**Gap between filled and empty levels, outward shift of the neighbours and defect formation energy computed for oxygen vacancies in crystals that contain oxygen**

For 10 oxygen vacancies in crystals that contain oxygen, the table gives the gap between filled and empty levels, outward shift of the neighbours and defect formation energy as calculated in the unnamed plane-wave code at the PBE level.

\begin{tabular}{lrrrrr}
\hline
crystal & crystal structure & defect & gap between filled and empty levels (eV) & mean outward shift of neighbours (Å) & defect formation energy (eV) \\
\hline
Sr3As2O8 & R-3m & O vacancy (2-fold site), cell of 51 atoms & 3.17 & -0.26 & 2.6 \\
Zn5Cd2O7 & R3m & O vacancy (site 6 of 7), cell of 41 atoms & 0.50 & -0.14 & 3.2 \\
RbNaH2O2 & Pm & O vacancy (5-fold site), +1\% biaxial strain in the (001) plane, cell of 35 atoms & 2.80 & -1.78 & 3.6 \\
V2Mn2O7 & C2/m & O vacancy (2-fold site), cell of 32 atoms & 0.00 & 0.44 & 3.9 \\
MgGa2O4 & Imma & O vacancy (next to 3 Ga and 1 Mg), cell of 27 atoms & 1.38 & -0.02 & 4.7 \\
Ba3Zr2O7 & I4/mmm & O vacancy (site 3 of 3), cell of 23 atoms & 0.00 & 0.11 & 6.0 \\
La2Lu2Y2O9 & P3m1 & O vacancy (next to 3 La, 3 Lu and 6 O), cell of 44 atoms & 1.07 & 0.02 & 6.1 \\
Mg2Al3InO8 & Cm & O vacancy (site 7 of 8), cell of 55 atoms & 1.86 & -0.03 & 6.1 \\
LaScTa2O8 & Cm & O vacancy (site 4 of 8), cell of 23 atoms & 0.96 & -0.24 & 6.3 \\
YTaO4 & P2/c & O vacancy (3-fold site), cell of 23 atoms & 1.08 & -0.14 & 6.5 \\
\hline
\end{tabular}

Of all entries, the O vacancy in V2Mn2O7 has the largest outward shift of the neighbours (0.44 Å) and the O vacancy in RbNaH2O2 the smallest outward shift of the neighbours (-1.78 Å). Compared pair by pair, the crystal whose outward shift of the neighbours is larger usually has the smaller gap between filled and empty levels. The O vacancy in MgGa2O4 and the O vacancy in LaScTa2O8 run counter to this tendency. The outward shift of the neighbours of the O vacancy in MgGa2O4 (-0.02 Å) exceeds that of the O vacancy in LaScTa2O8 (-0.24 Å), whereas the gap between filled and empty levels of the O vacancy in MgGa2O4 (1.38 eV) is larger than that of the O vacancy in LaScTa2O8 (0.96 eV). The O vacancy in La2Lu2Y2O9 is another exception: it has the larger outward shift of the neighbours (0.02 Å against -0.14 Å for the O vacancy in Zn5Cd2O7), yet its gap between filled and empty levels is larger (1.07 eV against 0.50 eV). Only neutral defects are considered. Their energies assume that atoms are exchanged with the pure elements.